Below are the minimum direct gap, ionisation energy and electron affinity of 9 films that contain gallium. They were calculated with SIESTA, using vdW-DF-C09. Before these calculations, the structures had been relaxed with PBEsol.

\begin{tabular}{lrrrrr}
\hline
crystal & crystal structure & film & minimum direct gap (eV) & ionisation energy (eV) & electron affinity (eV) \\
\hline
GaInSbN(11-20) & R3m & 3.9 Å & 1.7 & 4.99 & 3.4 \\
GaInO3(0001) & R-3 & 9.4 Å & 1.9 & 6.50 & 4.6 \\
GaP(110) & zinc blende & 9.6 Å & 1.6 & 5.21 & 4.3 \\
Ba3GaN3(0001) & P6\_3/m & 5.7 Å & 1.0 & 2.20 & 1.3 \\
Al3Ga2AsP4(11-20) & R3m & 7.8 Å & 1.5 & 5.41 & 4.2 \\
AlGa5N6(10-10) & P31m & 14.3 Å & 2.2 & 5.99 & 3.8 \\
Li3Al2GaO6(010) & C2/m & 4.3 Å & 2.4 & 5.50 & 3.1 \\
GaAs(11-20) & wurtzite & 6.0 Å & 1.3 & 5.30 & 4.4 \\
Ga3SbP2(11-20) & P3m1 & 8.0 Å & 1.2 & 4.86 & 4.0 \\
\hline
\end{tabular}

Crystals with a larger minimum direct gap mostly had a higher ionisation energy as well. One exception was GaInSbN(11-20): its minimum direct gap was larger than that of Al3Ga2AsP4(11-20) (1.7 eV against 1.5 eV), yet its ionisation energy was lower (4.99 eV against 5.41 eV). The largest minimum direct gap was found for Li3Al2GaO6(010), at 2.4 eV. The smallest minimum direct gap belonged to Ba3GaN3(0001), at 1.0 eV.